# Table of maximum zone-centre phonon frequency without LO shift and lattice parameter a for crystals of space group P-43m that contain selenium

For each of 16 crystals of space group P-43m that contain selenium, the following table gives the maximum zone-centre phonon frequency without LO shift and lattice parameter a as calculated with PBEsol in GPAW 26.7.0.

| crystal | max. phonon at Γ, no LO shift (cm⁻¹) | a (Å) |
|---|---|---|
| Zn4Se3S | 289.2 | 5.5645 |
| RbK3Na4Se4 | 177.1 | 7.2928 |
| Hg4TeSe3 | 162.9 | 6.2417 |
| Mg4TeSe3 | 312.2 | 6.0600 |
| VCu3Se4 | 346.0 | 5.5256 |
| NbCu3Se4 | 315.5 | 5.6004 |
| Hg4Se3S | 237.3 | 6.0853 |
| ZnCd3Se4 | 197.8 | 5.9612 |
| Cd4Se3S | 258.1 | 6.0084 |
| Mg3Ag2Se4 | 279.6 | 6.0673 |
| Cd3HgSe4 | 183.8 | 6.0926 |
| TaCu3Se4 | 279.1 | 5.6086 |
| Cd4TeSe3 | 178.5 | 6.1730 |
| Zn4TeSe3 | 206.0 | 5.7424 |
| Mg4Se3S | 321.0 | 5.8635 |
| MgCd3Se4 | 275.2 | 6.0384 |

Moving to entries with a larger lattice parameter a, one usually finds that the maximum zone-centre phonon frequency without LO shift is lower. This does not hold for Mg4TeSe3 compared with Zn4TeSe3. With a larger lattice parameter a, 6.0600 Å versus 5.7424 Å, Mg4TeSe3 nonetheless has a higher maximum zone-centre phonon frequency without LO shift, 312.2 cm⁻¹ versus 206.0 cm⁻¹. Likewise, Mg3Ag2Se4 shows the larger lattice parameter a when compared with ZnCd3Se4 (6.0673 Å and 5.9612 Å, respectively), but its maximum zone-centre phonon frequency without LO shift is higher (279.6 cm⁻¹ against 197.8 cm⁻¹). Close agreement in lattice parameter a between Mg3Ag2Se4 (6.0673 Å) and Cd3HgSe4 (6.0926 Å) is not matched by their maximum zone-centre phonon frequency without LO shift, which is 279.6 cm⁻¹ and 183.8 cm⁻¹. Of all entries, VCu3Se4 has the smallest lattice parameter a at 5.5256 Å, whereas RbK3Na4Se4 reaches 7.2928 Å, the largest lattice parameter a listed.